Calculated distance to the site's neighbours and maximum atomic spin moment for point defects in crystals that contain chlorine

The table lists the distance to the site's neighbours and maximum atomic spin moment of 14 point defects in crystals that contain chlorine, calculated with r2SCAN in VASP.

```
crystal      crystal structure                      defect  mean distance to neighbours (Å)  max. spin moment of an atom (μB)
BaClF                   P4/nmm  Se-doped, cell of 24 atoms                            3.325                              0.51
LaBr2Cl                     Pm                      25% Ca                            3.081                              0.26
Na6BrClO2                Fm-3m   S-doped, cell of 40 atoms                            3.064                              0.12
K2PdCl4                 P4/mmm  Sr-doped, cell of 28 atoms                            3.046                              0.17
K2BrCl                    R-3m   O-doped, cell of 28 atoms                            2.993                              0.75
CdCl2                        –             8.33% Sb, sheet                            2.842                              0.38
CaClF                   P4/nmm  Cs-doped, cell of 24 atoms                            2.838                              0.23
NaCl                 rock salt   S-doped, cell of 32 atoms                            2.837                              0.50
Li3BrCl2                  Immm   S-doped, cell of 30 atoms                            2.613                              0.48
Rb2PbCl6                 Fm-3m  Bi-doped, cell of 36 atoms                            2.598                              0.13
Cs2SnCl6                 Fm-3m  Sc-doped, cell of 36 atoms                            2.487                              0.10
Mg4AsBr3Cl2              P-62m   S-doped, cell of 30 atoms                            2.394                              0.31
Na3ClO                   Pm-3m  Pb-doped, cell of 40 atoms                            2.362                              0.28
MgZn3Cl8                    P1   S-doped, cell of 24 atoms                            2.280                              0.55
```

No clear connection between the distance to the site's neighbours and the maximum atomic spin moment can be seen in this table. The largest maximum atomic spin moment belongs to O-doped K2BrCl, at 0.75 μB, while Sc-doped Cs2SnCl6 has the smallest, at 0.10 μB.